### Calculated minimum direct gap, mean nearest-neighbour distance and electron affinity of films with (100) faces

Below are the calculated minimum direct gap, mean nearest-neighbour distance and electron affinity of 8 films with (100) faces. All values come from PBEsol calculations in GPAW 26.7.0.

| crystal | crystal structure | film | minimum direct gap (eV) | mean nearest-neighbour distance (Å) | electron affinity (eV) |
|---|---|---|---|---|---|
| GaIn4Sb5(100) | Imm2 | 9.1 Å | 0.7 | 2.7423 | 3.912 |
| Ga3SbAs2(100) | I-4m2 | 8.2 Å | 0.7 | 2.4866 | 4.031 |
| Al2GaAs3(100) | I-4m2 | 6.0 Å | 0.6 | 2.4519 | 5.055 |
| GaInS3(100) | C2/m | 8.0 Å | 1.7 | 2.3671 | 5.290 |
| KC(100) | Immm | 7.0 Å | 3.1 | 2.0872 | 0.937 |
| SrTiO3(100) | I4/mcm | 11.0 Å | 2.5 | 1.9914 | 3.798 |
| ZrTiO4(100) | C2 | 7.3 Å | 3.1 | 1.8786 | 4.487 |
| MgGeO3(100) | C2/m | 5.3 Å | 1.9 | 1.8680 | 4.639 |

In general, the mean nearest-neighbour distance is smaller where the minimum direct gap is larger. The tendency fails for KC(100) and MgGeO3(100). Although KC(100) has the larger minimum direct gap, 3.1 eV against 1.9 eV, its mean nearest-neighbour distance of 2.0872 Å is larger than the 1.8680 Å of MgGeO3(100). Of the crystals in the table, 4 contain gallium. Their mean minimum direct gap is 0.9 eV, while the others average 2.6 eV.